# Crystals of three elements: maximum zone-centre phonon frequency without LO shift and formation energy

Here we turn to 8 crystals of three elements, whose maximum zone-centre phonon frequency without LO shift and formation energy were calculated with MACE-MPA-0. All calculations were made in MACE 0.3.16, and the table below sets out the results.

| crystal | max. phonon at Γ, no LO shift (cm⁻¹) | formation energy (eV/atom) |
|---|---|---|
| CaCN2 (R-3m) | 2049.59 | -0.9889 |
| Ti2CO6 (C222) | 991.05 | -2.4433 |
| InAuO (Cmme) | 543.03 | -0.3329 |
| Al2CoNi (P4/mmm) | 367.60 | -0.6264 |
| ZnSiCl6 (R-3) | 323.26 | -1.0038 |
| Zn6Te5S (P31m) | 262.36 | -0.5353 |
| Co5Cu2Ag (Pm) | 260.19 | 0.2459 |
| InFe3Rh4 (Pmmm) | 256.24 | -0.1105 |

The maximum zone-centre phonon frequency without LO shift spans a range from 256.24 cm⁻¹ for InFe3Rh4 up to 2049.59 cm⁻¹ for CaCN2. Crystals with a higher maximum zone-centre phonon frequency without LO shift tend to have a lower formation energy, though the rule is not without exceptions. The tendency does not hold for InAuO and ZnSiCl6. Here the crystal with the higher maximum zone-centre phonon frequency without LO shift, InAuO (543.03 cm⁻¹ against 323.26 cm⁻¹), has the higher formation energy: -0.3329 eV/atom against -1.0038 eV/atom.